# Crystals that contain nitrogen: minimum direct gaps

I computed minimum direct gaps for 11 crystals that contain nitrogen with PBEsol, using GPAW 26.7.0. The results are in the table. Structural relaxation was done separately, with PBE. The mean atomic mass follows from the formula alone.

```
crystal	mean atomic mass (u)	minimum direct gap (eV)
SrSnN2 (P4/nmm)	58.59	0.73
HfSi2N4 (I-42d)	41.53	3.17
ScAlN2O8 (C2)	19.00	3.88
AlN (wurtzite)	20.49	3.96
AlGaInN3 (Cm)	42.26	1.23
YAl3Ga2N6 (Cm)	32.78	2.37
ScAlN2 (C2/m)	24.99	1.23
Ba6SiTeN2 (P-6m2)	100.77	0.40
ScAl2BN4 (Pm)	20.72	2.47
Y3Sc2GaN6 (P3m1)	42.53	0.98
Zn2SiSnN4 (Pc)	41.70	1.16
```

Where the mean atomic mass is higher, the minimum direct gap is mostly smaller. Compare HfSi2N4 and ScAlN2. The mean atomic mass of HfSi2N4 is higher (41.53 u against 24.99 u), but its minimum direct gap, 3.17 eV, is larger than that of ScAlN2, 1.23 eV. Averaged over the 6 crystals that contain aluminium, the minimum direct gap is 2.52 eV. For the others it is 1.29 eV. The mean atomic mass hardly differs between HfSi2N4 (41.53 u) and Zn2SiSnN4 (41.70 u). The minimum direct gap does: 3.17 eV against 1.16 eV.